Table of density and band gap for crystals that contain caesium

Here are 15 crystals that contain caesium. The columns show density and band gap. These are calculated values. The method is r2SCAN, and the program is VASP 6.6.1.

```
crystal     structure  density (g/cm³)  band gap (eV)
CsN3           I4/mcm            2.022          0.000
CsSnP          P4/nmm            3.745          0.851
Cs2RbBiH6       Fm-3m            3.903          2.284
CsSnBr2Cl      P4/mmm            3.907          0.673
Cs2SeBr6        Fm-3m            4.258          2.095
CsRbSnI5Cl       Imm2            4.265          0.640
CsBr        CsCl type            4.367          5.168
Cs2V2I3Br3      P-6m2            4.389          1.644
Cs2IBr         P4/mmm            4.390          4.440
Cs2AgAuCl6     I4/mmm            4.396          0.628
CsZnP           P-6m2            4.492          1.131
CsCdBr2Cl      P4/mmm            4.514          1.649
CsPbI2Br         Pmmm            4.864          2.670
CsCdP          P4/nmm            5.085          0.685
CsAl2AgO4       P-6m2            5.685          0.000
```

Cs2V2I3Br3 and Cs2IBr are close in density, with 4.389 g/cm³ and 4.390 g/cm³. They differ clearly in band gap. The values are 1.644 eV and 4.440 eV. In this set, the band gap does not follow the density in any clear way. Averages help here. The 7 crystals that contain bromine reach a mean band gap of 2.620 eV. The rest give a mean of 0.777 eV.